The mean nearest-neighbour distance, Debye temperature and elastic constant C33 shown below were computed for 10 crystals of space group I4/mmm using PBEsol in VASP.

```
crystal   mean nearest-neighbour distance (Å)  elastic Debye temperature (K)  C33 (GPa)
Re2Si                                  2.5508                         434.06     463.59
CaFe2As2                               2.4480                         427.33     127.20
BaFe2As2                               2.5056                         322.10      96.09
Mg2Sb                                  2.9438                         229.45      79.05
Li6SeS2                                2.4775                         496.34      79.79
HfCo2Si2                               2.3418                         502.04     356.77
YSc2N3                                 2.2146                         771.46     392.28
K2CdCl4                                2.7033                         199.23      43.26
SrFe2As2                               2.4758                         345.82      76.88
Sc2AlN3                                2.0923                         943.63     408.03
```

Of all entries, Re2Si shows the highest elastic constant C33 and K2CdCl4 the lowest. Crystals with a higher Debye temperature tend to have a higher elastic constant C33 as well. Among the departures from this tendency is Li6SeS2. Its Debye temperature of 496.34 K exceeds the 427.33 K of CaFe2As2, whereas its elastic constant C33 (79.79 GPa) is lower than the 127.20 GPa found for CaFe2As2. The 3 crystals that contain iron have a mean elastic constant C33 of 100.06 GPa, compared with 260.40 GPa for the rest.